Table of crystals of space group C2 with their formation energy, minimum optical phonon frequency, maximum zone-centre phonon frequency without LO shift and density

Calculations with MACE-MPA-0, run in MACE, provide the formation energy, minimum optical phonon frequency, maximum zone-centre phonon frequency without LO shift and density of the 10 crystals of space group C2 in the table below.

```
crystal,formation energy (eV/atom),min. optical phonon at Γ (cm⁻¹),"max. phonon at Γ, no LO shift (cm⁻¹)",density (g/cm³)
BaLaBiH8,-0.17,-730.5,1187.13,5.167
HfSiGe2O8,-2.48,50.1,980.54,3.673
Li6HS2I,-1.03,28.9,937.57,2.109
GePb2O6,-1.18,65.1,685.45,7.790
Na4IrRuO6,-1.40,101.6,473.78,5.639
AlGaCu2Se2S2,-0.63,68.5,383.18,4.479
ZrCoSi2Ge2,-0.12,-73.6,331.38,6.230
ZrNbSi2Ge2,-0.46,118.9,327.22,6.529
ZrRuSi2Ge2,-0.26,-25.2,301.27,6.960
TaNb3Sb4,-0.08,46.7,223.49,9.129
```

The density and the maximum zone-centre phonon frequency without LO shift tend to move in opposite directions: a higher density usually comes with a lower maximum zone-centre phonon frequency without LO shift. GePb2O6 runs against this tendency: its density is higher than that of ZrCoSi2Ge2 (7.790 g/cm³ against 6.230 g/cm³), yet its maximum zone-centre phonon frequency without LO shift is higher (685.45 cm⁻¹ against 331.38 cm⁻¹). The lowest density belongs to Li6HS2I (2.109 g/cm³), the highest density to TaNb3Sb4 (9.129 g/cm³). The table lists imaginary frequencies as negative numbers. Any such value shows that the structure, as given, is not stable.